Here are volume per atom and density of states near the Fermi level of 8 crystals of four elements. Every number comes from an RPBE calculation in VASP.

```
crystal      structure  volume per atom (Å³)  DOS within 0.2 eV of the Fermi level (states/eV per atom)
TiPdRuSi6         P3m1                16.167                                                      0.482
Zr2Nb2CN          P4mm                15.425                                                      0.676
Ni2Pt2RuSi4       P3m1                15.239                                                      0.438
NiPdRuSi6         P3m1                15.161                                                      0.277
Nb4Si2CN         P-3m1                14.216                                                      0.418
Nb2W2CN           P4mm                13.025                                                      0.357
ZrHf2NbN4        I-4m2                11.754                                                      0.395
ZrHfAlN3          P3m1                11.083                                                      0.162
```

Volume per atom ranges from 11.083 Å³ for ZrHfAlN3 to 16.167 Å³ for TiPdRuSi6. Crystals with a higher density of states near the Fermi level tend to have a larger volume per atom as well, though not without exceptions. Compare ZrHf2NbN4 with NiPdRuSi6: density of states near the Fermi level 0.395 states/eV per atom against 0.277 states/eV per atom, so ZrHf2NbN4 has the higher density of states near the Fermi level. Its volume per atom, 11.754 Å³, is still smaller than the 15.161 Å³ of NiPdRuSi6. 3 of the crystals contain ruthenium. Their mean volume per atom is 15.522 Å³, compared with 13.101 Å³ for the rest.